### Calculated lattice parameter a, formation energy and density of crystals of space group P3m1 that contain iodine

The entries in the table are the lattice parameter a, formation energy and density of 6 crystals of space group P3m1 that contain iodine, computed with MACE-MPA-0 in MACE 0.3.16. Unlike the other columns, the mean atomic mass needs no calculation. It is fixed by the formula alone.

```
crystal      a (Å)  formation energy (eV/atom)  density (g/cm³)  mean atomic mass (u)
MnCdAsI      4.105                      -0.122            5.830                    92
MnCdPI       3.938                      -0.123            5.540                    81
MnCd3As2I2   4.523                      -0.227            4.883                    99
Cu5AuI6      4.320                      -0.235            6.058                   106
Li2Al2P2IBr  4.278                      -0.263            2.661                    42
LiCrAsI      3.869                      -0.384            4.827                    65
```

The highest density in the table belongs to Cu5AuI6 (6.058 g/cm³), the lowest to Li2Al2P2IBr (2.661 g/cm³). As a rule, though not always, a crystal with a higher mean atomic mass also has a higher density. MnCd3As2I2 and MnCdAsI show that the rule can fail. The mean atomic mass is higher for MnCd3As2I2 (99 u) than for MnCdAsI (92 u), whereas the density is lower for MnCd3As2I2 (4.883 g/cm³) than for MnCdAsI (5.830 g/cm³). For MnCd3As2I2 the mean atomic mass is the larger, yet its density is the lower. This follows from the room its atoms occupy, with a volume per atom of 33.83 Å³ compared with 26.29 Å³ for MnCdAsI. Dividing mass by volume, the larger volume outweighs the larger mass.